Calculated density of states near the Fermi level, Fermi velocity and mean nearest-neighbour distance of crystals of space group P6/mmm

The table below lists the density of states near the Fermi level, Fermi velocity and mean nearest-neighbour distance of 8 crystals of space group P6/mmm, calculated with optB86b-vdW in VASP.

```json
[
  {"crystal": "Si2Sn", "DOS within 0.2 eV of the Fermi level (states/eV per atom)": 0.58, "mean Fermi velocity (×10⁵ m/s)": 10.47, "mean nearest-neighbour distance (Å)": 2.6635},
  {"crystal": "TaB2", "DOS within 0.2 eV of the Fermi level (states/eV per atom)": 0.33, "mean Fermi velocity (×10⁵ m/s)": 8.72, "mean nearest-neighbour distance (Å)": 2.0043},
  {"crystal": "NbB2", "DOS within 0.2 eV of the Fermi level (states/eV per atom)": 0.35, "mean Fermi velocity (×10⁵ m/s)": 8.01, "mean nearest-neighbour distance (Å)": 2.0089},
  {"crystal": "MoB2", "DOS within 0.2 eV of the Fermi level (states/eV per atom)": 0.50, "mean Fermi velocity (×10⁵ m/s)": 6.32, "mean nearest-neighbour distance (Å)": 1.9661},
  {"crystal": "NbAu2", "DOS within 0.2 eV of the Fermi level (states/eV per atom)": 0.32, "mean Fermi velocity (×10⁵ m/s)": 6.03, "mean nearest-neighbour distance (Å)": 2.7070},
  {"crystal": "ScB2", "DOS within 0.2 eV of the Fermi level (states/eV per atom)": 0.31, "mean Fermi velocity (×10⁵ m/s)": 5.95, "mean nearest-neighbour distance (Å)": 2.0488},
  {"crystal": "VB2", "DOS within 0.2 eV of the Fermi level (states/eV per atom)": 0.41, "mean Fermi velocity (×10⁵ m/s)": 4.84, "mean nearest-neighbour distance (Å)": 1.9171},
  {"crystal": "NbGa2", "DOS within 0.2 eV of the Fermi level (states/eV per atom)": 0.52, "mean Fermi velocity (×10⁵ m/s)": 4.46, "mean nearest-neighbour distance (Å)": 2.6418}
]
```

There is no clear tendency between mean nearest-neighbour distance and Fermi velocity among these crystals. NbAu2 has the largest mean nearest-neighbour distance, 2.7070 Å, and VB2 the smallest, 1.9171 Å.